I calculated the band gaps of 10 crystals that contain lead with HSE06. The program used was VASP. The results are collected in the table. The atomic positions and cells were relaxed with r2SCAN beforehand. The mean atomic mass is not a calculated result. It follows directly from the chemical formula.

```
crystal                     band gap (eV)  mean atomic mass (u)
NbPb2BiO6 (P4/mmm)                    0.0                  81.2
CdPbTeS (R3m)                         0.8                 119.8
Zn3PbTe2Se2 (Pm)                      1.2                 102.1
CaTiPb2O6 (P4mm)                      1.6                  59.8
NbInPb2O6 (P4/mmm)                    2.1                  71.8
CsPbI2Cl (P4/mmm)                     2.1                 125.9
CsPbBr3 (cubic perovskite)            2.3                 116.0
ScAlSnPbO6 (R3)                       3.6                  49.4
TlPbCl3 (Pnma)                        3.7                 103.6
HfTiPb2O6 (Amm2)                      3.8                  73.7
```

There is no obvious pattern linking the mean atomic mass to the band gap in these data. Of all crystals in the table, HfTiPb2O6 has the largest band gap, at 3.8 eV. NbPb2BiO6 has the smallest band gap, at 0.0 eV.